# Films with (11-20) faces compared by band gap, surface energy and density of states near the Fermi level

We calculated the band gap, surface energy and density of states near the Fermi level of 13 films with (11-20) faces with PBE. The calculations used VASP 6.6.1. The table gives the results.

```
crystal	crystal structure	film	band gap (eV)	surface energy (J/m²)	DOS within 0.2 eV of the Fermi level (states/eV per atom)
NbWCN(11-20)	P3m1	8.8 Å	0.000	3.167	0.53
HfSi(11-20)	NiAs type	13.1 Å	0.000	1.661	0.39
In2BSb2P(11-20)	P3m1	6.3 Å	0.000	0.245	0.25
TiTaC2(11-20)	R-3m	9.4 Å	0.000	3.523	0.39
Al7Cu(11-20)	R-3m	4.3 Å	0.000	1.004	0.39
TiVC2(11-20)	R-3m	9.0 Å	0.000	3.250	0.47
HfNbAlC(11-20)	P-3m1	6.4 Å	0.000	2.361	0.68
AlCoCu(11-20)	P3m1	5.3 Å	0.000	1.456	0.89
HfNbC2(11-20)	R-3m	9.7 Å	0.000	3.315	0.38
TaCu(11-20)	WC type	5.6 Å	0.000	1.918	1.14
In4AuIr(11-20)	R-3m	9.2 Å	0.000	0.735	0.56
VB2(11-20)	P6/mmm	4.5 Å	0.000	3.303	0.51
NiAg(11-20)	WC type	9.6 Å	0.000	0.953	1.12
```

For surface energy, TiTaC2(11-20) stands at the top with 3.523 J/m². In2BSb2P(11-20) stands at the bottom with 0.245 J/m². Density of states near the Fermi level and surface energy vary without a clear pattern across the table.